**Computed volume per atom, density and minimum optical phonon frequency for a set of crystals of three elements**

The following table lists 11 crystals of three elements together with their volume per atom, density and minimum optical phonon frequency, values that were obtained from SevenNet-0 calculations carried out in SevenNet. The mean atomic mass requires no calculation, since it is fixed by the chemical formula alone.

\begin{tabular}{lrrrrr}
\hline
crystal & structure & mean atomic mass (u) & volume per atom (Å³) & density (g/cm³) & min. optical phonon at Γ (cm⁻¹) \\
\hline
YSc7N8 & Cmmm & 32 & 11.93 & 4.5 & 161.8 \\
VAlFe2 & Heusler & 47 & 11.63 & 6.8 & 124.0 \\
As4N3F3 & C2/m & 40 & 13.56 & 4.9 & -324.0 \\
LaInPb & I4\_1md & 154 & 32.13 & 7.9 & -42.5 \\
YAlS3 & Imma & 42 & 20.30 & 3.5 & -93.9 \\
SiPbC2 & R3m & 65 & 14.46 & 7.4 & 139.1 \\
In2Cu3Sn & Amm2 & 90 & 18.58 & 8.0 & -30.2 \\
TiTaCu2 & P-6m2 & 89 & 15.28 & 9.7 & 65.5 \\
MgZnF4 & I4\_1/amd & 28 & 10.60 & 4.3 & -158.2 \\
Mg6CdSn & P4/mmm & 47 & 22.47 & 3.5 & 50.5 \\
ScInS3 & P6\_3/mmc & 51 & 23.69 & 3.6 & 39.5 \\
\hline
\end{tabular}

The density offers little guidance as to the minimum optical phonon frequency here, since the two show no clear connection across the table. Within this set, YSc7N8 has the highest minimum optical phonon frequency, at 161.8 cm⁻¹, whereas As4N3F3 has the lowest minimum optical phonon frequency, at -324.0 cm⁻¹.

Negative values in the phonon table should be read as imaginary frequencies. Wherever they occur, the structure cannot be regarded as stable in this form.